Electron affinity, band gap and ionisation energy of films with (010) faces from calculation

The table below collects the calculated electron affinity, band gap and ionisation energy of 10 films with (010) faces, obtained with AM05 in SIESTA. The structures used here had been relaxed beforehand with PBE.

```
crystal         crystal structure    film  electron affinity (eV)  band gap (eV)  ionisation energy (eV)
HfO2(010)                  P2_1/c  10.4 Å                   1.174            2.3                     3.4
Li2PdO2(010)                 Immm   5.7 Å                   3.311            0.9                     4.2
Ga3SbAs2(010)                Imm2  18.8 Å                   4.061            0.4                     4.5
Ba2LaNbO6(010)               C2/m   9.2 Å                   2.408            2.3                     4.8
GaInAsP(010)               Pmc2_1   7.2 Å                   3.652            1.2                     4.8
Ga3AlAs4(010)                  Cm   8.2 Å                   3.793            1.2                     5.0
Al2GaAs2P(010)               Imm2  12.0 Å                   4.012            1.1                     5.1
AlGa4As5(010)                  Cm   4.1 Å                   3.432            1.8                     5.2
NaAlO2(010)                Pna2_1   3.5 Å                   2.502            2.7                     5.2
Ga2S3(010)                     Cc   6.6 Å                   3.803            2.0                     5.8
```

With 4.061 eV, Ga3SbAs2(010) has the largest electron affinity in the table, and HfO2(010) has the smallest, at 1.174 eV. As a rule, the band gap tends to be smaller where the electron affinity is larger. For Ga2S3(010), the electron affinity of 3.803 eV exceeds the 3.311 eV of Li2PdO2(010), yet its band gap is larger, 2.0 eV against 0.9 eV, contrary to the trend. The 4 crystals that contain oxygen have a mean electron affinity of 2.349 eV, the others one of 3.792 eV.